This table reports calculated mean nearest-neighbour distance and density of states near the Fermi level for 9 sheets that contain germanium. The calculations used PBE+D3(BJ) in VASP.

| crystal | form | mean nearest-neighbour distance (Å) | DOS within 0.2 eV of the Fermi level (states/eV per atom) |
|---|---|---|---|
| GeSeS | 2 layers | 2.480 | 0.12 |
| Al2GePbI2 | turned 180°, I over Al | 2.828 | 0.34 |
| ZnSiGe2Te2 | 2 layers | 2.501 | 0.28 |
| CdGe2SnTe2 | single layer | 2.701 | 0.47 |
| In6GeSe4S | single layer | 2.633 | 0.15 |
| VGeBC | 2 layers | 1.955 | 0.49 |
| VRhGe2Te6 | 2 layers | 2.594 | 0.47 |
| GeSe2 | 2 layers | 2.572 | 0.25 |
| Tl2GePbTe2 | 2 layers | 2.826 | 0.13 |

Within the present data, the mean nearest-neighbour distance gives no clear indication of the density of states near the Fermi level. Al2GePbI2 (2.828 Å) and Tl2GePbTe2 (2.826 Å) are nearly matched in mean nearest-neighbour distance. Their density of states near the Fermi level, by contrast, is 0.34 states/eV per atom and 0.13 states/eV per atom, respectively. The lowest density of states near the Fermi level in the table is that of GeSeS (0.12 states/eV per atom), and the highest density of states near the Fermi level is that of VGeBC (0.49 states/eV per atom).